Calculated net spin moment per atom and density of states near the Fermi level of crystals of space group R3

This page collects calculated net spin moment per atom and density of states near the Fermi level for 7 crystals of space group R3. The calculations used PBE as implemented in VASP 6.6.1. Structure relaxation was done earlier, with PBEsol.

```
crystal     net moment per atom (μB)  DOS within 0.2 eV of the Fermi level (states/eV per atom)
GaFe2BiO6                      0.600                                                      0.491
NbCr2AlTe6                     0.411                                                      0.424
NbCr2AlS6                      0.401                                                      0.301
CrRu3Si4                       0.199                                                      0.498
TiNiBi2Te6                     0.141                                                      0.541
CrCo3Si4                       0.109                                                      0.848
CrIr3Si4                       0.077                                                      0.648
```

Crystals with a higher density of states near the Fermi level mostly have a smaller net spin moment per atom. GaFe2BiO6 goes against this tendency. Its density of states near the Fermi level is higher than that of NbCr2AlS6 (0.491 states/eV per atom against 0.301 states/eV per atom), yet its net spin moment per atom is larger (0.600 μB against 0.401 μB). The 3 crystals that contain silicon have a mean net spin moment per atom of 0.128 μB, the others one of 0.388 μB.